Films with (110) faces: band gap and ionisation energy

Below are 7 films with (110) faces. We calculated their band gap and ionisation energy with PBEsol, using VASP. We did not relax the structures with the same method. The relaxation was done before, with r2SCAN.

| crystal | crystal structure | film | band gap (eV) | ionisation energy (eV) |
|---|---|---|---|---|
| NbN(110) | I4_1md | 17.5 Å | 0.3 | 2.96 |
| ZrCoBi(110) | half-Heusler | 8.8 Å | 0.3 | 4.09 |
| InSb(110) | zinc blende | 11.6 Å | 0.5 | 4.55 |
| SiGe(110) | zinc blende | 15.9 Å, H-capped | 0.8 | 4.36 |
| Pb7SeS6(110) | C2/m | 8.3 Å | 1.1 | 4.74 |
| AgGaS2(110) | I-42d | 8.2 Å | 1.7 | 6.00 |
| MgO(110) | rock salt | 19.3 Å | 2.2 | 4.68 |

As a rule, a higher ionisation energy comes with a larger band gap. There may be exceptions. Not all crystals follow it. InSb(110) has a higher ionisation energy than SiGe(110), 4.55 eV versus 4.36 eV. Its band gap, however, is smaller: 0.5 eV versus 0.8 eV. Pb7SeS6(110) and MgO(110) have almost the same ionisation energy, 4.74 eV and 4.68 eV. Their band gap differs clearly: 1.1 eV for Pb7SeS6(110), 2.2 eV for MgO(110). NbN(110) has the lowest ionisation energy of all entries. AgGaS2(110) has the highest ionisation energy.